**Mean nearest-neighbour distance, effective hole mass, effective electron mass and minimum direct gap across crystals of three elements**

Below are mean nearest-neighbour distance, effective hole mass, effective electron mass and minimum direct gap of 7 crystals of three elements. The values come from PBE calculations run in the unnamed plane-wave code.

```json
[
  {"crystal": "HfWO5 (Pmm2)", "mean nearest-neighbour distance (Å)": 1.8901, "hole mass (mₑ)": 2.41, "electron mass (mₑ)": 0.66, "minimum direct gap (eV)": 1.53},
  {"crystal": "Sc3Ga2N5 (C2/m)", "mean nearest-neighbour distance (Å)": 2.1322, "hole mass (mₑ)": 0.46, "electron mass (mₑ)": 0.49, "minimum direct gap (eV)": 1.55},
  {"crystal": "Ga2CdTe4 (I-4)", "mean nearest-neighbour distance (Å)": 2.7004, "hole mass (mₑ)": 0.22, "electron mass (mₑ)": 0.11, "minimum direct gap (eV)": 1.05},
  {"crystal": "HfSnO4 (P-3m1)", "mean nearest-neighbour distance (Å)": 1.9408, "hole mass (mₑ)": 1.71, "electron mass (mₑ)": 0.46, "minimum direct gap (eV)": 2.13},
  {"crystal": "AlAgSe2 (I-42d)", "mean nearest-neighbour distance (Å)": 2.4876, "hole mass (mₑ)": 0.37, "electron mass (mₑ)": 0.13, "minimum direct gap (eV)": 1.10},
  {"crystal": "Mg4SnO5 (R-3m)", "mean nearest-neighbour distance (Å)": 2.1800, "hole mass (mₑ)": 1.86, "electron mass (mₑ)": 0.74, "minimum direct gap (eV)": 1.13},
  {"crystal": "Ga3InP4 (R3m)", "mean nearest-neighbour distance (Å)": 2.4015, "hole mass (mₑ)": 0.21, "electron mass (mₑ)": 0.09, "minimum direct gap (eV)": 0.88}
]
```

As a rule, the mean nearest-neighbour distance is smaller in crystals whose minimum direct gap is larger. An exception: Sc3Ga2N5 has a larger minimum direct gap than HfWO5 (1.55 eV, 1.53 eV), while its mean nearest-neighbour distance of 2.1322 Å is larger than the 1.8901 Å of HfWO5. Mean nearest-neighbour distance is largest for Ga2CdTe4, at 2.7004 Å, and smallest for HfWO5, at 1.8901 Å.